**Calculated density of states near the Fermi level, degree of spin polarisation near the Fermi level and net spin moment per atom across crystals that contain oxygen**

Using Quantum ESPRESSO with AM05, we calculated the density of states near the Fermi level, degree of spin polarisation near the Fermi level and net spin moment per atom of 7 crystals that contain oxygen, and the results are collected in the table. All crystal structures had been relaxed with PBE before these calculations. Unlike the other columns, the mean atomic mass comes directly from the formula, not from calculation.

\begin{tabular}{lrrrrr}
\hline
crystal & structure & DOS within 0.2 eV of the Fermi level (states/eV per atom) & mean atomic mass (u) & degree of spin polarisation (\%) & net moment per atom (μB) \\
\hline
NiO & rock salt & 1.0 & 37 & 3 & 0.093 \\
NbRuO4 & Cmmm & 0.6 & 43 & 40 & 0.135 \\
LuCoNiO4 & R3m & 0.6 & 51 & 77 & 0.533 \\
VO2 & P4\_2/mnm & 0.5 & 28 & 83 & 0.325 \\
MoO2 & P4\_2/mnm & 0.5 & 43 & 34 & 0.629 \\
YTiO3 & P3m1 & 0.5 & 37 & 78 & 0.191 \\
LiScFe2O4 & P4/mmm & 0.4 & 28 & 58 & 0.714 \\
\hline
\end{tabular}

Crystals with a larger net spin moment per atom mostly have a lower density of states near the Fermi level, though there are exceptions. Consider LuCoNiO4 and YTiO3. Although the net spin moment per atom of LuCoNiO4 is larger (0.533 μB against 0.191 μB), its density of states near the Fermi level is higher: 0.6 states/eV per atom against 0.5 states/eV per atom. LiScFe2O4 has the largest net spin moment per atom in the table, at 0.714 μB, and NiO the smallest, at 0.093 μB.